**Ionisation energy and band gap for a set of single layers**

The ionisation energy and band gap of 10 single layers were obtained from HSE06 calculations run in Quantum ESPRESSO 7.5, and the results are tabulated here. The calculations used structures previously relaxed with r2SCAN.

```
crystal  ionisation energy (eV)  band gap (eV)
HfBr2                       4.8          1.394
ZrBr2                       4.8          1.150
HfS3                        6.5          1.840
CdCl2                       8.9          5.166
NiH2O2                      3.9          2.953
ZnBr2                       7.8          4.661
ZnCoBr4                     7.5          3.085
CdH2O2                      5.4          3.701
ZrS3                        6.7          2.066
CdBr2                       8.0          4.291
```

Crystals with a higher ionisation energy mostly had a larger band gap as well. One counterexample was HfS3, whose ionisation energy of 6.5 eV was higher than that of NiH2O2, at 3.9 eV. Its band gap, 1.840 eV, was nevertheless smaller than the 2.953 eV found for NiH2O2. The band gap ranged from 1.150 eV for ZrBr2 to 5.166 eV for CdCl2. A mean band gap of 4.386 eV was found for the 3 crystals that contain cadmium, compared with 2.450 eV for the remaining ones.